For 6 single layers that contain selenium, the mean nearest-neighbour distance and density of states near the Fermi level were calculated with PBE using VASP 6.6.1, and the results are given below.

| crystal | mean nearest-neighbour distance (Å) | DOS within 0.2 eV of the Fermi level (states/eV per atom) |
|---|---|---|
| NbMoSe2S2 | 2.472 | 0.548 |
| NbSnTe2Se2 | 2.698 | 0.448 |
| Sn4Te2SeS5 | 2.672 | 0.165 |
| Ti2MoSn2Se10 | 2.583 | 0.496 |
| HfTeSe2 | 2.677 | 0.099 |
| ZrTaSnSe6 | 2.644 | 0.253 |

The mean nearest-neighbour distance ranges from 2.472 Å for NbMoSe2S2 to 2.698 Å for NbSnTe2Se2. As a tendency, density of states near the Fermi level and mean nearest-neighbour distance move in opposite directions across these crystals. The tendency does not hold for NbSnTe2Se2 and Sn4Te2SeS5. With 0.448 states/eV per atom against 0.165 states/eV per atom, NbSnTe2Se2 leads in density of states near the Fermi level, while its mean nearest-neighbour distance of 2.698 Å is larger than the 2.672 Å of Sn4Te2SeS5.